### Results for crystals that contain selenium: band gaps

The following 18 crystals that contain selenium were calculated with HSE06. The program was the unnamed code. The table shows their band gaps. The mean atomic mass is not a result of the calculations. It follows directly from the formula.

```
crystal,structure,band gap (eV),mean atomic mass (u)
SnSe,Cmcm,0.59,98.84
PbSe,rock salt,0.78,143.09
KYSe2,P4/mmm,0.84,71.49
ZrSe2,CdI2 type,0.96,83.06
Pb2TeSe,R-3m,0.97,155.24
PbSe,zinc blende,1.06,143.09
Cd2TeSe,P-4m2,1.31,107.85
CdSe,wurtzite,1.55,95.69
PbSe,Cmcm,1.70,143.09
Zn2SeS,P-4m2,2.68,60.45
CaSe,rock salt,3.00,59.52
K2Se,antifluorite,3.01,52.39
Sr2SeO,P4/mmm,3.12,67.55
CaSe,NiAs type,3.20,59.52
BeSe,zinc blende,3.50,43.99
MgSe,F-43m,3.64,51.64
Li2Se,antifluorite,3.82,30.95
CaSe,zinc blende,4.09,59.52
```

The band gap spans a range from 0.59 eV for SnSe to 4.09 eV for CaSe (zinc blende). An inverse trend is visible. Crystals with a larger band gap mostly show a lower mean atomic mass. Compare PbSe (Cmcm) and KYSe2. The band gap of PbSe (Cmcm) is larger, at 1.70 eV against 0.84 eV. Yet its mean atomic mass is higher: 143.09 u against 71.49 u. A similar band gap does not imply a similar mean atomic mass. For ZrSe2 the values are 0.96 eV and 83.06 u. For Pb2TeSe they are 0.97 eV and 155.24 u.